## Results for crystals that contain tin: formation energy, volume per atom and net spin moment per atom

Using VASP 6.6.1 with PBE+U, I calculated the formation energy, volume per atom and net spin moment per atom of 10 crystals that contain tin, and these are the values. Unlike the other columns, the mean atomic mass follows directly from the formula.

| crystal | structure | formation energy (eV/atom) | volume per atom (Å³) | net moment per atom (μB) | mean atomic mass (u) |
|---|---|---|---|---|---|
| CrSnO2F2 | C2/c | -2.346 | 14.4 | 0.0 | 40 |
| MnSnO3 | R-3 | -2.078 | 12.5 | 0.0 | 44 |
| Eu4Si3GeSn2 | Amm2 | -0.494 | 26.0 | 0.0 | 100 |
| La3NiSnO8 | Cmcm | -2.847 | 15.2 | 0.1 | 56 |
| Sr2NiSn3O9 | Fmm2 | -2.239 | 13.4 | 0.1 | 49 |
| Na10EuSn12 | I-43m | -0.278 | 31.6 | 0.3 | 79 |
| Sr6Mn3SnO14 | Amm2 | -2.623 | 13.2 | 0.4 | 43 |
| GdFe6Ag2Sn4 | P6/mmm | 0.002 | 17.1 | 0.5 | 91 |
| Li4Cr5Sn3O16 | Cm | -2.232 | 11.0 | 0.5 | 32 |
| EuHgSnSe4 | Ama2 | -1.047 | 30.4 | 1.0 | 112 |

There is no clear pattern connecting the net spin moment per atom with the formation energy in these data.